What follows is a table of 12 point defects in crystals that contain iridium together with their outward shift of the neighbours and defect formation energy, each value calculated with PBEsol in VASP 6.6.1.

| crystal | crystal structure | defect | mean outward shift of neighbours (Å) | defect formation energy (eV) |
|---|---|---|---|---|
| IrMoO5 | Amm2 | Mo vacancy, +1.2% biaxial strain in the (001) plane, cell of 27 atoms | 0.190 | 8.94 |
| LaIrSi3 | I4mm | La vacancy, cell of 24 atoms | -0.045 | 4.75 |
| IrSb3 | Im-3 | Sb vacancy, cell of 31 atoms | 0.038 | 3.86 |
| TaIr3 | Cu3Au type | Ir vacancy, cell of 31 atoms | -0.025 | 3.52 |
| LaScIr4 | F-43m | La vacancy, cell of 23 atoms | -0.164 | 3.30 |
| V3Ir | Pm-3n | V vacancy, cell of 31 atoms | -0.022 | 3.29 |
| LuIr | CsCl type | Lu vacancy, cell of 31 atoms | 0.031 | 2.72 |
| TiIrSi | Pnma | Si-on-Ir antisite, cell of 24 atoms | 0.066 | 1.60 |
| IrO2 | P4_2/mnm | Ir vacancy, +0.75% biaxial strain in the (001) plane, cell of 23 atoms | 0.101 | 0.41 |
| IrRe3 | I4/mmm | Ir-on-Re antisite (site 1 of 2), cell of 32 atoms | 0.004 | 0.21 |
| IrMo | WC type | Ir-on-Mo antisite, cell of 36 atoms | -0.007 | 0.13 |
| TiIrO4 | Cmmm | Ti-on-Ir antisite, cell of 24 atoms | -0.017 | -6.75 |

No clear connection between the defect formation energy and the outward shift of the neighbours can be seen in these results.

Each defect is neutral, and its energy is for atoms exchanged with the pure elements.